Results for crystals that contain tellurium: calculated density of states near the Fermi level, formation energy, volume per atom and density

Calculations with PBE+D3(BJ) in GPAW provided the density of states near the Fermi level, formation energy, volume per atom and density of 9 crystals that contain tellurium, which are presented in the following table.

```
crystal            DOS within 0.2 eV of the Fermi level (states/eV per atom)  formation energy (eV/atom)  volume per atom (Å³)  density (g/cm³)
Fe4Te3S (I4mm)                                                         0.682                      -0.154                 19.33              6.9
Ti3Te2Se4 (P-3m1)                                                      0.394                      -0.977                 21.84              6.0
NbPtTe2Se2 (P3m1)                                                      0.555                      -0.325                 22.68              8.6
HfTeS (P-6m2)                                                          0.503                      -1.045                 24.54              7.6
VAlTe4 (P2/m)                                                          0.612                      -0.241                 25.32              6.4
In2TeSeS (R3m)                                                         0.209                      -0.436                 25.49              6.1
ZrTeSe (P-6m2)                                                         0.426                      -0.973                 26.47              6.2
TaSnTe4 (P3m1)                                                         0.766                      -0.143                 28.50              7.9
ZrSnTe4 (P2/m)                                                         0.459                      -0.458                 30.25              6.6
```

The density ranges from 6.0 g/cm³ for Ti3Te2Se4 to 8.6 g/cm³ for NbPtTe2Se2. The data suggest a general tendency: where the density of states near the Fermi level is higher, the density is usually higher too. One departure from the trend concerns Fe4Te3S and NbPtTe2Se2. With 0.682 states/eV per atom against 0.555 states/eV per atom, Fe4Te3S has the higher density of states near the Fermi level, but its density (6.9 g/cm³) is lower than that of NbPtTe2Se2 (8.6 g/cm³). The tendency is also not borne out by VAlTe4 and HfTeS. In this case the crystal with the higher density of states near the Fermi level, VAlTe4 at 0.612 states/eV per atom versus 0.503 states/eV per atom, has the lower density, 6.4 g/cm³ against 7.6 g/cm³.